Below are 9 aluminium vacancies in crystals that contain phosphorus with their defect formation energy, outward shift of the neighbours and maximum shift of a host atom, each calculated in VASP 6.6.1 using PBE.

```
crystal	crystal structure	defect	defect formation energy (eV)	mean outward shift of neighbours (Å)	max. shift of a host atom (Å)
AlGa2P3	P3m1	Al vacancy, cell of 23 atoms	4.640	-0.022	0.1
Al6P5N	P31m	Al vacancy (site 1 of 3), cell of 35 atoms	4.543	0.144	1.6
AlInAsP	R3m	Al vacancy, cell of 27 atoms	3.888	-0.108	0.6
Al2In3P5	R3m	Al vacancy (site 2 of 2), cell of 29 atoms	4.746	-0.001	0.4
Al2Ga2AsP3	Pmm2	Al vacancy, cell of 31 atoms	4.616	-0.096	0.2
Al8AsP7	R3m	Al vacancy (site 4 of 8), cell of 47 atoms	5.125	-0.005	0.0
Al4AsP3	P-43m	Al vacancy, cell of 31 atoms	4.801	-0.053	0.2
GaAlP2	P3m1	Al vacancy, cell of 35 atoms	4.872	-0.066	0.1
Al3Ga2InP6	P31m	Al vacancy, cell of 35 atoms	4.906	-0.047	0.2
```

Across the table, maximum shifts of a host atom and defect formation energies mostly move in opposite directions. Exceptions exist, among them the Al vacancy in Al3Ga2InP6 and the Al vacancy in AlGa2P3. The maximum shift of a host atom of the Al vacancy in Al3Ga2InP6 is larger (0.2 Å versus 0.1 Å), while its defect formation energy is higher (4.906 eV versus 4.640 eV). Of all entries, the Al vacancy in Al8AsP7 shows the smallest maximum shift of a host atom, 0.0 Å, and the Al vacancy in Al6P5N the largest maximum shift of a host atom, 1.6 Å.

All defects here carry no charge, and their energies assume exchange of atoms with the pure elements.